This table contains calculated band gaps for 9 crystals that contain silicon. Method: HSE06. Program: Quantum ESPRESSO 7.5. The calculations used structures previously relaxed with PBEsol. Mean atomic masses are taken from the formulas, not from the calculations.

```
crystal    structure  mean atomic mass (u)  band gap (eV)
SiO2        I4_1/amd                 20.03           8.10
SiO2          P3_121                 20.03           7.61
SiO2          P6_322                 20.03           7.16
LuScSi2O7         C2                 35.28           6.72
SiO2        fluorite                 20.03           3.59
CrSi2         P6_222                 36.06           1.23
OsSi           P2_13                109.16           1.14
Sr2Si           Pnma                 67.78           0.75
RuSi        P6_3/mmc                 64.58           0.00
```

Where the band gap is larger, the mean atomic mass is mostly lower. An exception is OsSi: its band gap is larger than that of RuSi (1.14 eV against 0.00 eV), but its mean atomic mass is higher (109.16 u against 64.58 u). The largest band gap in the table belongs to SiO2 (I4_1/amd) (8.10 eV), the smallest band gap to RuSi (0.00 eV).